# Sheets that contain hafnium, electron affinity and minimum direct gap

Here you find 10 sheets that contain hafnium, each with its electron affinity and minimum direct gap. These numbers come from r2SCAN calculations run in GPAW. Before these calculations, all structures were relaxed with PBE+D3(BJ).

| crystal | form | electron affinity (eV) | minimum direct gap (eV) |
|---|---|---|---|
| HfSe2 | parallel, Se over Se | 5.049 | 1.7 |
| Hf3Te2SeS3 | single layer | 4.754 | 1.2 |
| HfO2 | 2 layers | 2.993 | 5.5 |
| HfS2 | single layer | 5.113 | 2.4 |
| HfSn3Se8 | single layer | 5.788 | 1.0 |
| Hf2TiSe6 | 2 layers | 5.328 | 0.8 |
| HfTeS | parallel, S over Te | 5.252 | 0.8 |
| Hf2TiS6 | single layer | 5.620 | 0.8 |
| ZrHfS4 | 2 layers | 5.321 | 1.4 |
| HfSnSe4 | single layer | 5.194 | 1.4 |

The minimum direct gap and the electron affinity tend to move in opposite directions: where the minimum direct gap is larger, the electron affinity is usually smaller. An exception: HfS2 has a minimum direct gap of 2.4 eV and Hf3Te2SeS3 one of 1.2 eV, so the minimum direct gap of HfS2 is larger. Even so, the electron affinity of HfS2 (5.113 eV) is larger than that of Hf3Te2SeS3 (4.754 eV). Looking at the electron affinity column, the values range from 2.993 eV for HfO2 up to 5.788 eV for HfSn3Se8.